# Calculated effective hole mass and birefringence for crystals of space group P-6m2

10 crystals of space group P-6m2 were calculated with PBEsol in VASP. The table gives their effective hole mass and birefringence. These results say nothing about whether each crystal can be made. Some exist only on paper so far.

```
crystal      hole mass (mₑ)  birefringence, extraordinary less ordinary index
Mg3SeS2               0.511                                             0.086
Ca3SeS2               0.668                                             0.061
Cs2Mg2I3Br3           0.694                                             0.000
LuScAl2O6             0.873                                            −0.060
Rb2Mg2I3Br3           0.931                                             0.000
Y2AlGaO6              1.152                                            −0.030
K3IBr2                1.231                                             0.009
Ba3SeS2               1.762                                             0.071
AlGaIn2O6             1.792                                            −0.022
La2LuScO6             2.249                                             0.008
```

La2LuScO6 has the largest effective hole mass in the table, 2.249 mₑ, and Mg3SeS2 the smallest, 0.511 mₑ. Effective hole mass and birefringence look unrelated across these entries.